Using the unnamed code with r2SCAN+SOC, I calculated the ionisation energy and minimum direct gap of 6 films that contain indium, as listed below. The structures were not relaxed in these runs, as that had already been done with PBE.

```
crystal         crystal structure   film  ionisation energy (eV)  minimum direct gap (eV)
AlInSbN(11-20)               P3m1  3.9 Å                    5.30                     1.74
ScInN2(110)                P4/mmm  4.6 Å                    3.93                     0.77
AlInP2(11-20)                 R3m  4.0 Å                    5.99                     2.47
GaInSbP(11-20)                R3m  6.4 Å                    5.06                     0.50
InAs(110)             zinc blende  8.8 Å                    5.15                     1.06
In2Te2S(010)                   Cm  4.3 Å                    5.61                     2.05
```

Crystals with a higher ionisation energy mostly had a larger minimum direct gap as well. One exception was GaInSbP(11-20): its ionisation energy was higher than that of ScInN2(110) (5.06 eV against 3.93 eV), yet its minimum direct gap was smaller (0.50 eV against 0.77 eV). The smallest minimum direct gap belonged to GaInSbP(11-20) (0.50 eV) and the largest minimum direct gap to AlInP2(11-20) (2.47 eV).